# Effective electron mass, volume per atom, band gap and formation energy of crystals that contain scandium

Calculations with PBEsol in VASP gave the effective electron mass, volume per atom, band gap and formation energy of 8 crystals that contain scandium. The table below shows the results.

| crystal | electron mass (mₑ) | volume per atom (Å³) | band gap (eV) | formation energy (eV/atom) |
|---|---|---|---|---|
| Sc4GaInN6 (Pmmm) | 0.4 | 11.185 | 0.89 | -1.34 |
| Na2Li2ScNbN4 (Pm) | 0.4 | 11.731 | 0.89 | -0.86 |
| MgSc2GeO6 (P4/mmm) | 0.8 | 10.209 | 0.95 | -2.34 |
| YScIn4N6 (Cm) | 0.3 | 15.603 | 1.29 | -0.58 |
| ScGaCu2O4 (Imm2) | 0.6 | 11.808 | 1.42 | -1.89 |
| Sc6Al3GaB2N12 (P31m) | 0.5 | 11.523 | 2.24 | -1.26 |
| La2ScGaO6 (Fm-3m) | 0.6 | 12.261 | 3.03 | -3.12 |
| Sc3InSi4O14 (C2) | 0.6 | 11.649 | 4.04 | -3.04 |

The table shows a tendency. The higher the formation energy, the smaller the effective electron mass, in most cases. MgSc2GeO6 and La2ScGaO6 are an exception. MgSc2GeO6 has the higher formation energy (-2.34 eV/atom against -3.12 eV/atom). Yet its effective electron mass is larger, at 0.8 mₑ against 0.6 mₑ. The effective electron mass of MgSc2GeO6 is 0.8 mₑ. This is the largest value in the table. The effective electron mass of YScIn4N6 is the smallest, at 0.3 mₑ.